For 9 crystals of three elements, the table gives the effective hole mass and band gap. These are calculated values, obtained with PBE+D3(BJ) in the unnamed code. Note that the mean atomic mass comes from the formula alone, not from the calculations.

```
crystal,structure,hole mass (mₑ),band gap (eV),mean atomic mass (u)
TaSbF8,P2/m,1.3,2.39,45
ZnSnO2,Imma,0.9,1.34,54
CsRb5O6,Imm2,2.5,1.82,55
WMoS4,P-6m2,0.7,0.81,68
Cs5RbO6,Imm2,1.8,1.76,71
PtSnS4,P2/m,0.5,0.70,74
Lu2SeS2,P-3m1,1.2,1.49,99
Hf2Se3S,C2/m,0.3,0.36,104
W4Te3Se5,Cm,1.0,0.81,126
```

There is a tendency for the effective hole mass and the band gap to rise together, so a larger effective hole mass usually comes with a larger band gap. Compare CsRb5O6 and TaSbF8. The effective hole mass is larger for CsRb5O6 (2.5 mₑ against 1.3 mₑ), but the band gap of CsRb5O6 is smaller (1.82 eV against 2.39 eV), contrary to the trend. Crystals that contain sulfur, 4 in this table, average 0.84 eV in band gap, while the others average 1.62 eV. In this table, TaSbF8 has the largest band gap, at 2.39 eV, and Hf2Se3S the smallest, at 0.36 eV.